**Crystals that contain scandium: mean nearest-neighbour distance and entropy at 298 K**

This entry recorded the mean nearest-neighbour distance and entropy at 298 K of 7 crystals that contain scandium. All values were calculated at the PBEsol level with VASP.

| crystal | mean nearest-neighbour distance (Å) | entropy at 298 K (J/(K·mol of atoms)) |
|---|---|---|
| ScCu2 (I4/mmm) | 2.6422 | 33.69 |
| Sc3AlO (Pm-3m) | 2.3508 | 23.74 |
| Sc3SnC (Pm-3m) | 2.4280 | 25.69 |
| Sc2Al5Rh (I4/mmm) | 2.8305 | 26.26 |
| Sc3InN4 (I4/mmm) | 2.2296 | 17.91 |
| ScGa3 (Cu3Au type) | 2.8627 | 35.02 |
| Sc2SbP (P4/mmm) | 2.7769 | 30.62 |

The crystals with the larger mean nearest-neighbour distance generally also had the higher entropy at 298 K. An exception was Sc2Al5Rh: its mean nearest-neighbour distance of 2.8305 Å was larger than the 2.6422 Å of ScCu2, yet its entropy at 298 K, 26.26 J/(K·mol of atoms), was lower than that of ScCu2, 33.69 J/(K·mol of atoms). The largest mean nearest-neighbour distance was calculated for ScGa3, at 2.8627 Å, and the smallest mean nearest-neighbour distance for Sc3InN4, at 2.2296 Å.